## Computed elastic constant C44, formation energy, shear modulus and minimum direct gap, crystals of space group P-43m

Below are elastic constant C44, formation energy, shear modulus and minimum direct gap of 9 crystals of space group P-43m. All values come from LDA calculations run in VASP 6.6.1.

```
crystal	C44 (GPa)	formation energy (eV/atom)	shear modulus (GPa)	minimum direct gap (eV)
InB3N4	172	-0.54	157.9	3.4
Si3SnC4	196	0.08	152.2	1.8
Zn4Te3Se	36	-0.44	26.6	1.0
Cd4Te3Se	21	-0.39	15.3	0.5
Mg4Te3Se	18	-0.93	12.8	2.1
Na2Cd3Te4	9	-0.49	9.1	0.9
Na2Mg3Te4	9	-0.80	8.9	2.1
Na2Zn3Te4	6	-0.40	7.5	1.0
Na2Ca3Te4	5	-1.18	5.0	2.9
```

In most cases a higher elastic constant C44 comes with a higher shear modulus. Not every pair follows this. For Si3SnC4 the elastic constant C44 is 196 GPa, for InB3N4 it is 172 GPa, yet the shear modulus of Si3SnC4, at 152.2 GPa, is lower than the 157.9 GPa of InB3N4. Mean shear modulus: 7.6 GPa for the 4 crystals that contain sodium, 73.0 GPa for the rest.